Crystals of space group P31m and their calculated estimated Vickers hardness, band gap and elastic constant C12

Calculated values of the estimated Vickers hardness, band gap and elastic constant C12 are reported for 10 crystals of space group P31m. All calculations were performed with the unnamed plane-wave code at the r2SCAN level.

| crystal | estimated Vickers hardness (GPa) | band gap (eV) | C12 (GPa) |
|---|---|---|---|
| Al5GaAs6 | 7 | 1.72 | 50.0 |
| In6AsN5 | 7 | 0.00 | 90.4 |
| AlGa2In3P6 | 6 | 1.42 | 50.6 |
| AlIn5N6 | 10 | 0.61 | 114.3 |
| GaIn5P6 | 6 | 1.18 | 50.1 |
| GaIn5N6 | 10 | 0.29 | 113.6 |
| Si2GeSn | 8 | 0.46 | 40.9 |
| Al5InP6 | 7 | 2.19 | 59.2 |
| Al5GaN6 | 20 | 4.40 | 137.1 |
| GaIn5As6 | 5 | 0.19 | 42.7 |

The band gaps range from 0.00 eV for In6AsN5 to 4.40 eV for Al5GaN6. The band gaps are not ordered in any evident manner by the elastic constants C12. No uniform trend in band gap is observed along the series GaIn5N6 0.29 eV, GaIn5P6 1.18 eV, GaIn5As6 0.19 eV, in which one element is exchanged for successively heavier members of the same group. When the crystals are divided according to whether they contain aluminium, mean band gaps of 2.07 eV (for the 5 that do) and 0.42 eV (for the others) are obtained.